Table of mean nearest-neighbour distance, maximum zone-centre phonon frequency without LO shift and density for crystals that contain sodium

Values of mean nearest-neighbour distance, maximum zone-centre phonon frequency without LO shift and density are given for 15 crystals that contain sodium. All were calculated with SevenNet-l3i5 in SevenNet 0.13.0.

| crystal | mean nearest-neighbour distance (Å) | max. phonon at Γ, no LO shift (cm⁻¹) | density (g/cm³) |
|---|---|---|---|
| NaEuTl2 (P4/mmm) | 3.36 | 119.61 | 8.11 |
| NaNdMgHg (F-43m) | 3.28 | 142.36 | 6.00 |
| NaCd2 (cubic Laves) | 3.18 | 169.32 | 5.34 |
| Na3Bi (P6_3/mmc) | 3.21 | 170.41 | 3.63 |
| NaMgSb (P4/nmm) | 3.00 | 221.35 | 3.36 |
| KNaCo4Se4 (C2/m) | 2.53 | 232.36 | 5.27 |
| NaLiS (half-Heusler) | 2.68 | 253.42 | 1.73 |
| NaIn3P2Te2 (P-4m2) | 2.72 | 317.93 | 4.39 |
| NaAuO (P4/mmm) | 2.19 | 467.49 | 8.14 |
| RbNaGeF6 (P3m1) | 2.00 | 574.27 | 3.20 |
| NaNb4O5F (P4/mmm) | 2.18 | 605.43 | 5.54 |
| Na2Sn2O5 (P4/mmm) | 2.17 | 720.64 | 4.72 |
| Na2NbZnO4 (P-6m2) | 2.05 | 737.18 | 3.88 |
| Na2VZnO4 (P-6m2) | 1.98 | 737.58 | 3.51 |
| NaLaHf2O6 (I-42m) | 2.18 | 800.89 | 7.56 |

- Of all entries, NaLaHf2O6 has the highest maximum zone-centre phonon frequency without LO shift, 800.89 cm⁻¹, and NaEuTl2 the lowest maximum zone-centre phonon frequency without LO shift, 119.61 cm⁻¹.
- A larger mean nearest-neighbour distance mostly goes with a lower maximum zone-centre phonon frequency without LO shift in this set.
- An exception is NaLaHf2O6: its mean nearest-neighbour distance is larger than that of RbNaGeF6 (2.18 Å against 2.00 Å), but its maximum zone-centre phonon frequency without LO shift is higher (800.89 cm⁻¹ against 574.27 cm⁻¹).
- The comparison of NaIn3P2Te2 with KNaCo4Se4 is also not in line with the tendency: NaIn3P2Te2 has the larger mean nearest-neighbour distance of the two (2.72 Å for NaIn3P2Te2, 2.53 Å for KNaCo4Se4), and nevertheless its maximum zone-centre phonon frequency without LO shift is higher (317.93 cm⁻¹ for NaIn3P2Te2, 232.36 cm⁻¹ for KNaCo4Se4).
- NaAuO and NaLaHf2O6 have nearly the same mean nearest-neighbour distance (2.19 Å and 2.18 Å), but their maximum zone-centre phonon frequency without LO shift differs clearly: 467.49 cm⁻¹ and 800.89 cm⁻¹.
- The 6 crystals that contain oxygen have a mean maximum zone-centre phonon frequency without LO shift of 678.20 cm⁻¹, the remaining ones a mean of 244.56 cm⁻¹.